Crystals that contain scandium: band gaps

For 9 crystals that contain scandium, the table reports the band gaps. These are calculated values: GPAW was used with MS2 throughout. All crystal structures in this set come from an earlier relaxation with r2SCAN. The mean atomic mass depends only on the formula and is listed for reference, not as a calculated result.

| crystal | structure | band gap (eV) | mean atomic mass (u) |
|---|---|---|---|
| LaScAl2O6 | P4/mmm | 2.3 | 33 |
| MgSc2S4 | spinel | 2.1 | 35 |
| LaSc2AlO6 | P-3m1 | 3.3 | 35 |
| YScN2 | P4/mmm | 0.3 | 40 |
| ScNbC2 | R-3m | 0.0 | 40 |
| Sc2AlIn3N6 | Amm2 | 1.3 | 45 |
| Sc2GaInS6 | R3 | 2.0 | 47 |
| ScNi | CsCl type | 0.0 | 52 |
| ScCo | CsCl type | 0.0 | 52 |

If the table is split into the 3 crystals that contain aluminium and the rest, the mean band gap is 2.3 eV for the first group and 0.7 eV for the second. In most cases, a crystal whose band gap is larger has a mean atomic mass that is lower, although there are exceptions. Not every pair follows the trend. Sc2GaInS6, whose band gap is larger than that of ScNbC2 (2.0 eV versus 0.0 eV), has a mean atomic mass of 47 u, which is higher than the 40 u found for ScNbC2.